**Iodine-doped crystals: calculated distance to the site's neighbours, change in volume per atom and substitution energy**

For 12 iodine-doped crystals, the distance to the site's neighbours, change in volume per atom and substitution energy listed here were calculated with PBE, using GPAW.

| crystal | crystal structure | defect | mean distance to neighbours (Å) | change in volume (%) | substitution energy (eV) |
|---|---|---|---|---|---|
| KLiTe | P4/nmm | I-doped, −1% biaxial strain in the (001) plane, cell of 24 atoms | 3.0324 | 4.59 | 1.28 |
| Na4AgCl5 | Immm | I-doped, cell of 30 atoms | 3.0597 | 3.68 | 0.87 |
| CuBS2 | I-42d | I-doped, cell of 32 atoms | 2.4453 | 3.53 | 3.22 |
| Cu3BiS3 | P2_12_12_1 | I-doped, cell of 28 atoms | 2.9438 | 3.20 | 0.90 |
| ZnCdSe2 | P3m1 | I-doped, cell of 36 atoms | 2.9609 | 2.66 | 1.19 |
| ZnSe | I-4m2 | I-doped, −1% biaxial strain in the (001) plane, cell of 32 atoms | 2.8290 | 2.62 | 1.84 |
| MgZn2SeS2 | P3m1 | I-doped, +1.5% biaxial strain in the (0001) plane, cell of 24 atoms | 2.8484 | 2.39 | 1.82 |
| Li2Se | antifluorite | I-doped, cell of 48 atoms | 2.9259 | 2.09 | 2.27 |
| BaCd2TeC | P3m1 | I-doped, cell of 30 atoms | 3.4647 | 1.83 | 0.31 |
| TeS3 | Im-3m | I-doped, cell of 32 atoms | 2.9641 | 1.76 | 0.57 |
| Cd6Te2SeS3 | P3m1 | I-doped, cell of 36 atoms | 3.0751 | 1.39 | 0.28 |
| Ca3TeC | Pm-3m | I-doped, cell of 35 atoms | 3.6377 | 0.53 | 1.10 |

Where the substitution energy is higher, the distance to the site's neighbours is usually smaller. For I-doped KLiTe, the substitution energy of 1.28 eV exceeds the 0.90 eV of I-doped Cu3BiS3, yet its distance to the site's neighbours is larger, 3.0324 Å against 2.9438 Å, contrary to the trend. In the comparison of I-doped Ca3TeC with I-doped TeS3, the tendency is also broken. Here I-doped Ca3TeC shows the higher substitution energy, 1.10 eV as opposed to 0.57 eV, but a distance to the site's neighbours of 3.6377 Å that is larger than the 2.9641 Å of I-doped TeS3. Among the 5 crystals that contain tellurium, the mean substitution energy is 0.71 eV, compared with 1.73 eV for the remaining ones. The defects are neutral, and their energies are for atoms exchanged with the pure elements.